Calculated distance to the site's neighbours and density of states near the Fermi level of point defects in crystals that contain germanium

Calculations with PBE in GPAW gave the distance to the site's neighbours and density of states near the Fermi level of 7 point defects in crystals that contain germanium. The table shows the results.

```
crystal  crystal structure                      defect  mean distance to neighbours (Å)  DOS within 0.4 eV of the Fermi level (states/eV per atom)
Ni2Ge                 Pnma                      25% Si                             2.46                                                       0.47
Ge                     R-3  As-doped, cell of 32 atoms                             2.58                                                       0.21
LaIrGe3               I4mm                    16.7% Ga                             2.62                                                       0.33
MoSiGe                Cmcm                     12.5% W                             2.68                                                       0.20
WGe2                I4/mmm                      20% Ta                             2.76                                                       0.32
NbGe2               P6_222                    16.7% Ta                             2.81                                                       0.36
TaSiGe              P3_212  Sn-doped, cell of 27 atoms                             2.90                                                       0.36
```

In this table, the density of states near the Fermi level of Ni2Ge with 25% Si is the highest, at 0.47 states/eV per atom. That of MoSiGe with 12.5% W is the lowest, at 0.20 states/eV per atom. Knowing the distance to the site's neighbours of a crystal here says little about its density of states near the Fermi level.